**Crystals of three elements compared by formation energy and minimum direct gap**

The table lists the formation energy and minimum direct gap of 13 crystals of three elements, calculated with LDA in VASP 6.6.1. Mean atomic mass is set by the formula alone and is not a calculated quantity.

| crystal | formation energy (eV/atom) | mean atomic mass (u) | minimum direct gap (eV) |
|---|---|---|---|
| HfRhP (half-Heusler) | -1.0621 | 104 | 1.128 |
| Bi2SO2 (I4/mmm) | -1.2452 | 96 | 1.629 |
| NaLi2Bi (Heusler) | -0.5674 | 61 | 0.761 |
| TiSi3Ge4 (P-43m) | 0.2401 | 53 | 0.509 |
| TaNbO5 (Pmc2_1) | -2.9906 | 51 | 2.714 |
| Ga2InN3 (P-3m1) | -0.1966 | 49 | 0.529 |
| MgZn4S5 (I-4m2) | -1.0114 | 45 | 2.285 |
| ZrGeO4 (Pmmn) | -2.7335 | 38 | 1.290 |
| ScGaN2 (Cm) | -1.3379 | 36 | 2.057 |
| Mg6SeS5 (P3m1) | -1.4674 | 32 | 2.682 |
| KNa5S6 (Amm2) | -0.9367 | 29 | 1.649 |
| TiSiC2 (P-4m2) | -0.0977 | 25 | 0.213 |
| ScHF2 (P4/mmm) | -2.8658 | 21 | 2.744 |

Across the table, formation energy and minimum direct gap mostly move in opposite directions, a higher formation energy usually meaning a smaller minimum direct gap. MgZn4S5 runs against this trend: its formation energy is higher than that of ZrGeO4 (-1.0114 eV/atom against -2.7335 eV/atom), yet its minimum direct gap, at 2.285 eV, is larger than the 1.290 eV of ZrGeO4. In this set, the formation energy is highest for TiSi3Ge4 (0.2401 eV/atom) and lowest for TaNbO5 (-2.9906 eV/atom).